## Crystals of space group I-4: formation energy and band gap

This table collects 10 crystals of space group I-4 together with their formation energy and band gap. The values come from calculations with PBEsol, run in Quantum ESPRESSO 7.5. The mean atomic mass only depends on which atoms are in the formula, so it is not part of the calculated results. A word of caution: whether all of these crystals can be made is not something these calculations can show. Some of them are only on paper.

<table>
<tr><th>crystal</th><th>formation energy (eV/atom)</th><th>mean atomic mass (u)</th><th>band gap (eV)</th></tr>
<tr><td>MgSi2GeN4</td><td>-0.76</td><td>26</td><td>0.00</td></tr>
<tr><td>ScAsO4</td><td>-2.15</td><td>31</td><td>4.61</td></tr>
<tr><td>MgSi2GeP4</td><td>-0.15</td><td>35</td><td>0.00</td></tr>
<tr><td>YNbGe2O8</td><td>-2.43</td><td>38</td><td>2.88</td></tr>
<tr><td>LaScNb2O8</td><td>-3.13</td><td>41</td><td>3.48</td></tr>
<tr><td>BaSrZrTiO6</td><td>-3.31</td><td>46</td><td>2.54</td></tr>
<tr><td>BaSrHfTiO6</td><td>-3.34</td><td>55</td><td>2.61</td></tr>
<tr><td>KLaAu4O8</td><td>-1.06</td><td>78</td><td>1.55</td></tr>
<tr><td>Mg2SiSnSb4</td><td>-0.06</td><td>85</td><td>0.66</td></tr>
<tr><td>AlGaAg2Te4</td><td>-0.25</td><td>103</td><td>0.65</td></tr>
</table>

If you take only the 6 crystals that contain oxygen, their band gap averages 2.94 eV, compared with 0.33 eV for the rest. There is a tendency here: a larger band gap usually goes along with a lower formation energy. The trend is not followed by ScAsO4 and BaSrZrTiO6. The band gap of ScAsO4 is larger (4.61 eV, against 2.54 eV for BaSrZrTiO6), while the formation energy of ScAsO4, at -2.15 eV/atom, is higher than the -3.31 eV/atom of BaSrZrTiO6.